## Table of elastic constant C12, density and shear modulus for crystals that contain platinum

The values in the table are computed ones: the elastic constant C12, density and shear modulus of 10 crystals that contain platinum, from PBEsol runs in GPAW 26.7.0.

| crystal | C12 (GPa) | density (g/cm³) | shear modulus (GPa) |
|---|---|---|---|
| HgPt (P4/mmm) | 127.30 | 19.0 | 41 |
| PtWMo2 (P4/mmm) | 247.08 | 15.6 | 131 |
| ZnPt (P4/mmm) | 114.27 | 15.5 | 73 |
| NiPtRu2 (P-6m2) | 222.95 | 14.4 | 106 |
| BaPt2 (cubic Laves) | 94.19 | 14.1 | 48 |
| PtMo3 (Cu3Au type) | 234.35 | 13.3 | 133 |
| Cu3Pt (Cu3Au type) | 172.29 | 12.9 | 60 |
| LiCdPtSn (F-43m) | 92.72 | 10.5 | 30 |
| ZrPtGe (half-Heusler) | 126.55 | 10.4 | 65 |
| Mg2Pt (antifluorite) | 52.71 | 6.7 | 27 |

If you compare two crystals from the table, the one with the higher elastic constant C12 usually also has the higher shear modulus. Compare HgPt with ZnPt. Although HgPt has a higher elastic constant C12 (127.30 GPa versus 114.27 GPa), its shear modulus is lower (41 GPa versus 73 GPa). PtMo3 has the highest shear modulus in the table, at 133 GPa, and Mg2Pt has the lowest shear modulus, at 27 GPa.